**Table of crystals of two elements with their elastic constant C12, elastic constant C11, minimum optical phonon frequency and Young's modulus**

The following table collects calculated elastic constant C12, elastic constant C11, minimum optical phonon frequency and Young's modulus for 15 crystals of two elements. We obtain them with PET-OMat-S in UPET 0.3.1.

| crystal | C12 (GPa) | C11 (GPa) | min. optical phonon at Γ (cm⁻¹) | Young's modulus (GPa) |
|---|---|---|---|---|
| Mn4Al3 (I4/mmm) | 99.5 | 283 | 134 | 262.64 |
| CoNi2 (CdI2 type) | 130.3 | 357 | 121 | 251.85 |
| AlMo3 (Pm-3n) | 145.6 | 343 | 146 | 251.68 |
| WSi (WC type) | 169.3 | 247 | 320 | 207.18 |
| YB6 (Pm-3m) | 37.5 | 433 | 121 | 176.83 |
| Ta2Ga3 (P4/m) | 97.0 | 216 | 91 | 157.39 |
| NiCu7 (Fm-3m) | 133.1 | 190 | 118 | 148.51 |
| HfCo3 (R-3m) | 122.3 | 230 | 70 | 141.88 |
| NbAl12 (Im-3) | 54.3 | 131 | 125 | 93.44 |
| Ti5W3 (Im-3m) | 141.9 | 183 | -70 | 79.92 |
| Ga2Pt (antifluorite) | 81.9 | 114 | 149 | 55.14 |
| CeY (R-3m) | 10.9 | 68 | 56 | 54.80 |
| NbGa12 (Im-3) | 53.8 | 83 | 52 | 45.26 |
| Zn3In2 (R-3m) | 36.3 | 78 | 43 | 35.32 |
| AgAu4 (R-3m) | 118.6 | 142 | 25 | 31.15 |

Crystals with a higher Young's modulus mostly have a higher minimum optical phonon frequency as well. The tendency does not hold for Ta2Ga3 and Ga2Pt. Although Ta2Ga3 has a higher Young's modulus (157.39 GPa against 55.14 GPa), its minimum optical phonon frequency is lower than that of Ga2Pt (91 cm⁻¹ against 149 cm⁻¹). In this table, a negative phonon frequency stands for an imaginary frequency. An imaginary frequency means that the structure is not stable in this form.